**A comparison of band gap and electron affinity in films with (010) faces that contain nitrogen**

In the following table, 6 films with (010) faces that contain nitrogen are compared by their band gap and electron affinity. These values come from calculations with PBE0@PBE in GPAW. Before these calculations, the crystal structures were relaxed with r2SCAN, which is another method.

```
crystal,crystal structure,film,band gap (eV),electron affinity (eV)
AlGa4InN6(010),Cm,4.9 Å,3.13,3.78
NaNO2(010),Imm2,10.8 Å,4.72,3.24
AlGaIn4N6(010),Cm,10.2 Å,2.34,3.97
Al2GaInN4(010),Cm,4.8 Å,2.95,3.54
CaCd2C3N6(010),C2/m,10.7 Å,4.46,2.04
Ga3AlN4(010),Cm,7.9 Å,3.90,3.06
```

The electron affinity ranges from 2.04 eV for CaCd2C3N6(010) up to 3.97 eV for AlGaIn4N6(010). The band gap and the electron affinity tend to move in opposite directions, so a larger band gap usually comes with a smaller electron affinity. AlGa4InN6(010) departs from this tendency: its band gap is larger than that of Al2GaInN4(010) (3.13 eV against 2.95 eV), yet its electron affinity is larger (3.78 eV against 3.54 eV).